Change in volume per atom and maximum atomic spin moment of point defects in crystals that contain carbon

Here we turn to 15 point defects in crystals that contain carbon. Their change in volume per atom and maximum atomic spin moment, as calculated with PBE in VASP 6.6.1, are listed in the table that follows.

\begin{tabular}{lrrrr}
\hline
crystal & crystal structure & defect & change in volume (\%) & max. spin moment of an atom (μB) \\
\hline
LiC & Immm & Ga-doped, cell of 32 atoms & 4.707 & 0.3 \\
Ti5CN4 & I4/m & 6.67\% Mn & -0.715 & 2.2 \\
NaYC2O6 & C2 & Ga-doped, cell of 30 atoms & 5.509 & 0.5 \\
LiBC5 & Amm2 & 25\% Ni & -2.332 & 0.5 \\
Co2C & Pnnm & 12.5\% N, +3.6\% biaxial strain in the (001) plane & 0.052 & 0.1 \\
TiWCN & P3m1 & 25\% Zr & 3.090 & 0.6 \\
ZnCO3 & R-3c & Au-doped, cell of 30 atoms & 4.528 & 0.5 \\
Mn6Ga2CN & P4/mmm & 16.7\% Cu & 2.989 & 2.0 \\
V3C2F & P-4m2 & 16.7\% Sn & 6.613 & 1.0 \\
ZnHgC2O6 & R-3 & Ag-doped, cell of 40 atoms & -0.605 & 0.3 \\
NiCO3 & R-3c & Co-doped, cell of 40 atoms & 0.385 & 2.6 \\
ZrSiC2 & P3m1 & V-doped, cell of 32 atoms & 0.190 & 0.1 \\
TiSiC2 & P3m1 & Ta-doped, cell of 32 atoms & 0.754 & 0.1 \\
Ca2SiCO6 & R32 & 25\% Na & 2.537 & 0.2 \\
Ta2NbC3 & Immm & 25\% Mn & -2.666 & 2.6 \\
\hline
\end{tabular}

Averaging over the 3 crystals that contain silicon, we obtain a maximum atomic spin moment of 0.1 μB, whereas the rest of the table gives 1.1 μB. Setting the maximum atomic spin moment beside the change in volume per atom, we see no recognizable trend in the values of this table.